For 11 crystals that contain calcium, the band gaps were calculated with PBE using VASP, and the results are given below. These calculations started from structures that had already been relaxed with PBEsol. The column for mean atomic mass was derived from the chemical formula, not calculated.

```
crystal              band gap (eV)  mean atomic mass (u)
Sr3Ca3Au2Hg2 (Amm2)           0.00                 117.8
Ca2In3As3 (P4mm)              0.00                  81.2
Ca2In2O5 (Ima2)               1.09                  43.3
CaNiGeH (P4/nmm)              0.00                  43.1
CaMnSi (P4/nmm)               0.00                  41.0
SrCaVO4 (I4mm)                0.00                  34.7
Ca2Nb2O7 (Fd-3m)              1.67                  34.4
Ca2NCl (R-3m)                 2.32                  32.4
CaZrAl2O6 (P4/mmm)            1.80                  28.1
CaC2 (C2/c)                   1.83                  21.4
CaCO3 (R-3c)                  5.10                  20.0
```

A higher mean atomic mass generally went together with a smaller band gap. Ca2In2O5 was an exception when compared with SrCaVO4. Its mean atomic mass was higher, 43.3 u against 34.7 u, and yet its band gap was larger, 1.09 eV against 0.00 eV.